### Crystals that contain oxygen compared by minimum direct gap and volume per atom

I run optPBE-vdW calculations in VASP 6.6.1 for 10 crystals that contain oxygen, and the table shows the resulting minimum direct gap and volume per atom. No calculation goes into the mean atomic mass. The formula fixes it.

| crystal | structure | mean atomic mass (u) | minimum direct gap (eV) | volume per atom (Å³) |
|---|---|---|---|---|
| MgGeO3 | R-3 | 29 | 3.82 | 10.073 |
| BaTiO3 | Amm2 | 47 | 2.68 | 13.373 |
| ZnGeO3 | R-3 | 37 | 2.28 | 10.380 |
| Ca2ScBiO6 | R-3 | 43 | 2.21 | 13.677 |
| Sr2ScBiO6 | R-3 | 53 | 1.87 | 14.355 |
| CdTiO3 | I4/mcm | 42 | 1.74 | 11.495 |
| Ba2ScBiO6 | R-3 | 62 | 1.57 | 15.231 |
| HfCdO3 | I4/mcm | 68 | 1.20 | 13.110 |
| InGaZnO4 | R3m | 45 | 1.12 | 12.228 |
| KInO2 | R-3m | 46 | 0.76 | 17.582 |

Of all the crystals here, KInO2 comes out with the largest volume per atom (17.582 Å³), while MgGeO3 has the smallest (10.073 Å³). Crystals with a higher mean atomic mass mostly have a larger volume per atom as well, though not without exception. HfCdO3 and KInO2 go against this: HfCdO3 has the higher mean atomic mass (68 u against 46 u), yet its volume per atom is smaller, 13.110 Å³ against 17.582 Å³. With one element going down a group (Ca2ScBiO6 13.677 Å³, Sr2ScBiO6 14.355 Å³, Ba2ScBiO6 15.231 Å³), the volume per atom rises step by step.